# Calculated minimum direct gaps of crystals of space group R32

Calculations with PBE in FLEUR MaX-R8.1 were carried out for 9 crystals of space group R32. The resulting minimum direct gaps are summarized in the table. Prior to these calculations, the structures were relaxed with PBEsol. Unlike the other quantities, the mean atomic mass was not calculated but derived from the formula.

| crystal | mean atomic mass (u) | minimum direct gap (eV) |
|---|---|---|
| KLiTa2O6 | 50.39 | 2.7 |
| AlGaO3 | 28.94 | 4.2 |
| MgSiO3 | 20.08 | 5.4 |
| ScAlO3 | 23.99 | 4.5 |
| Lu2YScO6 | 57.98 | 3.0 |
| LaYAl2O6 | 37.78 | 4.6 |
| LiTa2CuO6 | 52.84 | 1.0 |
| ZnSnO3 | 46.42 | 1.3 |
| YAlO3 | 32.78 | 4.4 |

- Across the table, a higher mean atomic mass mostly coincides with a smaller minimum direct gap.
- Counter to the trend, Lu2YScO6 shows a minimum direct gap of 3.0 eV, which is larger than the 1.3 eV found for ZnSnO3, even though Lu2YScO6 has the higher mean atomic mass (57.98 u against 46.42 u).
- Likewise, the mean atomic mass of LaYAl2O6 is higher than that of AlGaO3 (37.78 u compared with 28.94 u), whereas its minimum direct gap is larger (4.6 eV against 4.2 eV).